Maximum atomic spin moment and band gap of films that contain cadmium

This table contains 12 films that contain cadmium. Their maximum atomic spin moment and band gap were computed with PBE in VASP 6.6.1.

| crystal | crystal structure | film | max. spin moment of an atom (μB) | band gap (eV) |
|---|---|---|---|---|
| EuCd2As2(0001) | P-3m1 | 7.3 Å | 6.608 | 0.0 |
| SmCd(110) | CsCl type | 5.5 Å | 5.627 | 0.0 |
| MnZn2CdO4(110) | – | 9 Å, Mn at the surface | 4.406 | 0.0 |
| MnCdSe2(11-20) | R3m | 6.4 Å | 4.308 | 0.3 |
| MnCdTe2(11-20) | R3m | 4.6 Å | 4.303 | 0.7 |
| MnCdS2(100) | Pmn2_1 | 8.2 Å | 4.297 | 0.8 |
| MnCdPI(11-20) | P3m1 | 3.9 Å | 4.219 | 0.5 |
| Mn2CdO3(110) | – | 9 Å, Cd at the surface | 4.054 | 0.0 |
| Mn3CdTe4(10-10) | P-3m1 | 11.0 Å | 4.042 | 0.0 |
| CdCoCu4O6(100) | – | 8 Å, Cd at the surface | 2.457 | 0.0 |
| LiCdFe2As2(100) | – | 8 Å, Cd at the surface | 2.175 | 0.0 |
| CdNiSe2(11-20) | R3m | 4.1 Å | 0.445 | 0.0 |

No clear relation between the maximum atomic spin moment and the band gap is apparent in this table. Nearly equal maximum atomic spin moment (4.308 μB for MnCdSe2(11-20), 4.297 μB for MnCdS2(100)) does not imply similar band gap here, as the values of 0.3 eV and 0.8 eV show.